The table below lists the maximum shift of a host atom, defect formation energy and outward shift of the neighbours of 9 point defects in crystals that contain magnesium, all calculated with PBEsol in the unnamed plane-wave code.

```
crystal         crystal structure                                                       defect  max. shift of a host atom (Å)  defect formation energy (eV)  mean outward shift of neighbours (Å)
Ba4Mg2In2Si3Ge               Fmm2  Ge-on-Mg antisite (next to 1 Ge and 2 Si), cell of 24 atoms                           0.33                         −0.43                                 −0.09
MgIn7                       Fm-3m          Mg-on-In antisite (next to 12 In), cell of 32 atoms                           0.03                         −0.33                                 −0.03
Mg6GaSb                      Pmm2                                 Sb vacancy, cell of 31 atoms                           0.16                          1.30                                 −0.06
MgAl2Cu                      Cmcm                                 Al vacancy, cell of 31 atoms                           0.16                          1.75                                 −0.03
Mg2TeS                       P3m1          Mg vacancy (next to 1 S and 3 Te), cell of 35 atoms                           0.41                          3.53                                 −0.30
MgZn5Te3Se3                  P3m1  Mg-on-Te antisite (next to 3 Mg and 1 Zn), cell of 36 atoms                           0.34                          3.63                                  0.02
MgV2O6                       Amm2                    O vacancy (3-fold site), cell of 35 atoms                           1.29                          3.79                                  0.41
Mg5Cd2O7                     C2/m                    O vacancy (site 3 of 4), cell of 41 atoms                           0.68                          5.26                                 −0.01
MgTa2O6                    Pmn2_1                                 Mg vacancy, cell of 35 atoms                           0.20                          8.11                                  0.13
```

Among these crystals, the Mg vacancy in MgTa2O6 has the highest defect formation energy (8.11 eV). The lowest value, −0.43 eV, is found for the Ge-on-Mg antisite in Ba4Mg2In2Si3Ge. One trend stands out: when the defect formation energy is higher, the outward shift of the neighbours is in most cases larger too.

Looking closely, the Mg vacancy in Mg2TeS and the Mg-on-In antisite in MgIn7 do not fit the pattern. The defect formation energy is 3.53 eV for the Mg vacancy in Mg2TeS and −0.33 eV for the Mg-on-In antisite in MgIn7, while the outward shift of the neighbours is −0.30 Å for the Mg vacancy in Mg2TeS and −0.03 Å for the Mg-on-In antisite in MgIn7, so the outward shift of the neighbours of the Mg vacancy in Mg2TeS is smaller. The 3 crystals that contain oxygen have a mean defect formation energy of 5.72 eV. For the others, the mean is 1.57 eV. Keep in mind that the defects are neutral and that their energies are given for exchange of atoms with the pure elements.